## The minimum direct gap, shear modulus, transverse speed of sound and minimum optical phonon frequency of crystals of space group C2/m that contain selenium as calculated

Below are 7 crystals of space group C2/m that contain selenium with their minimum direct gap, shear modulus, transverse speed of sound and minimum optical phonon frequency. All values are calculated, with PBEsol in VASP 6.6.1.

| crystal | minimum direct gap (eV) | shear modulus (GPa) | transverse speed of sound (km/s) | min. optical phonon at Γ (cm⁻¹) |
|---|---|---|---|---|
| Pb4TeSe2S | 0.3 | 29 | 1.863 | 33.13 |
| Pb2SeS | 0.2 | 31 | 1.967 | 38.05 |
| Ba2Bi2Se3O2 | 1.3 | 23 | 1.848 | 50.28 |
| Mg2ZnCdSe4 | 0.4 | 36 | 2.545 | 51.13 |
| Mg5ZnSe6 | 1.3 | 43 | 3.045 | 58.16 |
| Mg3ZnSe4 | 1.1 | 42 | 2.980 | 69.81 |
| NaLiY2Se4 | 1.8 | 27 | 2.431 | 80.12 |

In most pairs of crystals, the one with the higher transverse speed of sound also has the higher shear modulus. I note NaLiY2Se4 and Pb4TeSe2S as one departure from the rule. The transverse speed of sound of NaLiY2Se4 (2.431 km/s) is higher than that of Pb4TeSe2S (1.863 km/s), and still its shear modulus, 27 GPa, is lower than 29 GPa.